Listed below are the minimum direct gap and effective electron mass of 14 crystals of four elements. The values were calculated with SIESTA 5.4.2 at the WC level. Structural relaxation was performed separately, using PBEsol, before the properties were computed.

\begin{tabular}{lrrr}
\hline
crystal & structure & minimum direct gap (eV) & electron mass (mₑ) \\
\hline
ZnCdHgTe3 & Imm2 & 0.4 & 0.036 \\
Ga5SbAs2P2 & Imm2 & 0.5 & 0.048 \\
AlAuTeS & I2\_12\_12\_1 & 0.4 & 0.088 \\
AlAgTeS & I2\_12\_12\_1 & 1.2 & 0.183 \\
ZrSnPb2O6 & I4mm & 2.6 & 0.319 \\
Al5SbAs2P2 & Imm2 & 1.0 & 0.353 \\
Rb4PdPtC4 & P-3m1 & 1.4 & 0.354 \\
MgScGaO4 & R3m & 3.3 & 0.413 \\
Li16Ta2As8O & R-3 & 1.8 & 0.470 \\
Na2La2Ti3O10 & I4/mmm & 2.2 & 0.573 \\
La2ScAlO6 & Pm & 3.9 & 0.637 \\
SrHf2PbO6 & Pmm2 & 3.6 & 0.669 \\
TaNbIn2O8 & P2 & 3.5 & 1.144 \\
ZrHfTi2O8 & Pm & 2.8 & 1.559 \\
\hline
\end{tabular}

When the crystals are divided according to whether they contain oxygen, mean minimum direct gaps of 3.0 eV (for the 8 that do) and 0.8 eV (for the others) are obtained. In most cases, the effective electron mass is larger where the minimum direct gap is larger. This tendency is not followed by La2ScAlO6 and ZrHfTi2O8. Although the minimum direct gap of La2ScAlO6 is larger (3.9 eV against 2.8 eV), its effective electron mass of 0.637 mₑ is smaller than the 1.559 mₑ of ZrHfTi2O8. A similar exception is presented by ZrSnPb2O6 and Rb4PdPtC4. For ZrSnPb2O6, a larger minimum direct gap was calculated (2.6 eV, compared with 1.4 eV for Rb4PdPtC4), but the effective electron mass obtained for ZrSnPb2O6 (0.319 mₑ) is smaller than that of Rb4PdPtC4, which amounts to 0.354 mₑ.